### Band gap and mean nearest-neighbour distance for films with (001) faces that contain oxygen

The table lists the band gap and mean nearest-neighbour distance of 8 films with (001) faces that contain oxygen, calculated with PBEsol in GPAW 26.7.0.

```json
[
  {"crystal": "GeO2(001)", "crystal structure": "I4_1/amd", "film": "9.1 Å", "band gap (eV)": 0.0, "mean nearest-neighbour distance (Å)": 1.8916},
  {"crystal": "SbO2(001)", "crystal structure": "C2/c", "film": "6.5 Å", "band gap (eV)": 0.0, "mean nearest-neighbour distance (Å)": 1.9985},
  {"crystal": "SnO2(001)", "crystal structure": "Pbcn", "film": "10.5 Å", "band gap (eV)": 0.7, "mean nearest-neighbour distance (Å)": 2.0186},
  {"crystal": "CsO2(001)", "crystal structure": "I4/mmm", "film": "10.7 Å", "band gap (eV)": 0.0, "mean nearest-neighbour distance (Å)": 1.8478},
  {"crystal": "MgGeO3(001)", "crystal structure": "C2/c", "film": "5.1 Å", "band gap (eV)": 2.8, "mean nearest-neighbour distance (Å)": 1.8178},
  {"crystal": "HfO2(001)", "crystal structure": "P2_1/c", "film": "5.2 Å", "band gap (eV)": 4.2, "mean nearest-neighbour distance (Å)": 1.9835},
  {"crystal": "Sc2TaNbO8(001)", "crystal structure": "Immm", "film": "10.3 Å", "band gap (eV)": 2.1, "mean nearest-neighbour distance (Å)": 1.9693},
  {"crystal": "Al2Ge2O7(001)", "crystal structure": "C2/c", "film": "9.1 Å", "band gap (eV)": 3.3, "mean nearest-neighbour distance (Å)": 1.7607}
]
```

The band gap and the mean nearest-neighbour distance show no clear relation in this table. Of all entries, SnO2(001) reaches the largest mean nearest-neighbour distance with 2.0186 Å, while Al2Ge2O7(001) stays at 1.7607 Å, the smallest value listed.